Lattice parameter a, density and formation energy for a set of crystals with the fluorite structure

Calculations with PBE in SIESTA gave the lattice parameter a, density and formation energy of 9 crystals with the fluorite structure, which are listed in the table. Unlike the other columns, the mean atomic mass came directly from the formula of each crystal.

```
crystal  a (Å)  density (g/cm³)  mean atomic mass (u)  formation energy (eV/atom)
TiSi2     5.96            3.258                    35                        0.16
CoSi2     5.38            4.912                    38                       -0.43
LaH2      5.66            5.152                    47                       -0.70
NbSi2     6.06            4.456                    50                        0.34
LuN2      5.39            8.601                    68                       -0.07
WSi2      5.90            7.749                    80                        0.55
CuRu2     5.67            9.678                    89                        1.10
HfSe2     6.58            7.832                   112                       -0.96
AuSb2     6.93            8.785                   147                        0.12
```

CuRu2 came out with the highest density (9.678 g/cm³), while TiSi2 had the lowest (3.258 g/cm³). A higher density tended to go with a higher mean atomic mass in this table. An example that did not follow was CoSi2 against NbSi2. The density was 4.912 g/cm³ for CoSi2 and 4.456 g/cm³ for NbSi2, yet the mean atomic mass of CoSi2 (38 u) was lower than that of NbSi2 (50 u). NbSi2 is the less dense of the two although its atoms are heavier. The reason is that they take up more room, with a volume per atom of 18.519 Å³ against 12.971 Å³ for CoSi2.